### Calculated density of states near the Fermi level and mean nearest-neighbour distance for sheets that contain selenium

For 6 sheets that contain selenium, density of states near the Fermi level and mean nearest-neighbour distance were calculated with revPBE in SIESTA. The table sums up what came out.

| crystal | DOS within 0.2 eV of the Fermi level (states/eV per atom) | mean nearest-neighbour distance (Å) |
|---|---|---|
| HfPbTe2Se2 | 0.429 | 2.798 |
| HfSnTe2Se2 | 0.282 | 2.791 |
| ZrSnSe4 | 0.227 | 2.750 |
| HfWTe2Se2 | 0.618 | 2.693 |
| CoSe2 | 1.089 | 2.426 |
| NbSeO | 1.216 | 2.295 |

For mean nearest-neighbour distance, the range runs from 2.295 Å for NbSeO up to 2.798 Å for HfPbTe2Se2. In most cases a larger mean nearest-neighbour distance goes along with a lower density of states near the Fermi level. HfPbTe2Se2 and ZrSnSe4 are a case where it does not hold. HfPbTe2Se2 has 2.798 Å for mean nearest-neighbour distance and ZrSnSe4 has 2.750 Å, yet the density of states near the Fermi level of HfPbTe2Se2 is higher, at 0.429 states/eV per atom against 0.227 states/eV per atom.